# The formation energy and Grüneisen parameter of crystals of space group Cmmm

For 8 crystals of space group Cmmm, the formation energy and Grüneisen parameter were calculated with PET-OMAD-S using UPET 0.3.1, and the results are gathered in the following table.

| crystal | formation energy (eV/atom) | Grüneisen parameter at 300 K |
|---|---|---|
| LaYRu4Si4 | -0.8950 | 1.12 |
| TiMo | -0.0929 | 1.50 |
| TiNbMo2 | -0.0743 | 1.55 |
| TaMo3 | -0.0485 | 1.56 |
| WMo | 0.0001 | 1.73 |
| TaNbAl6 | -0.3659 | 2.04 |
| ScAlGa2N4 | -0.9253 | 2.07 |
| ScAlIn2N4 | -0.6503 | 2.58 |

Of all the crystals listed, WMo shows the highest formation energy (0.0001 eV/atom), while the lowest formation energy belongs to ScAlGa2N4 (-0.9253 eV/atom). No clear relation between the Grüneisen parameter and the formation energy emerges from these results. The mean formation energy is -0.0539 eV/atom among the 4 crystals that contain molybdenum and -0.7091 eV/atom among those that do not.